Below are 12 sheets that contain hafnium with their ionisation energy, layer spacing, minimum direct gap and electron affinity, all computed at the PBE+D3(BJ) level using VASP.

| crystal | form | ionisation energy (eV) | layer spacing (Å) | minimum direct gap (eV) | electron affinity (eV) |
|---|---|---|---|---|---|
| ZrHfN2Cl2 | 3 layers | 6.5 | 9.187 | 2.27 | 4.6 |
| HfS2 | parallel, S over Hf | 6.3 | 5.931 | 2.04 | 5.3 |
| Hf2SnS6 | 2 layers | 6.5 | 5.848 | 1.56 | 5.5 |
| HfSe2 | parallel, Se over a deeper Se | 5.4 | 6.101 | 1.41 | 5.0 |
| HfS3 | 2 layers | 5.9 | 8.832 | 1.13 | 4.8 |
| ZrHfS4 | 4 layers | 6.3 | 5.742 | 0.98 | 5.3 |
| HfSnSe4 | 2 layers | 5.7 | 6.129 | 0.90 | 5.2 |
| HfPtSe4 | 2 layers | 5.2 | 5.962 | 0.65 | 4.8 |
| ZrHfSe2S2 | 3 layers | 5.7 | 5.919 | 0.51 | 5.2 |
| ZrHfSe3S | 2 layers | 5.6 | 6.028 | 0.45 | 5.2 |
| ZrHf3Se8 | 2 layers | 5.4 | 6.091 | 0.36 | 5.1 |
| LiHf2CuSe5 | 2 layers | 4.6 | 6.335 | 0.34 | 4.2 |

Looking across the table, ionisation energy and minimum direct gap mostly move together, a higher ionisation energy usually meaning a larger minimum direct gap. Despite an ionisation energy of 5.7 eV, higher than the 5.4 eV of HfSe2, HfSnSe4 has a minimum direct gap of 0.90 eV, which is smaller than the 1.41 eV of HfSe2. The largest minimum direct gap in the table belongs to ZrHfN2Cl2 (2.27 eV), the smallest to LiHf2CuSe5 (0.34 eV).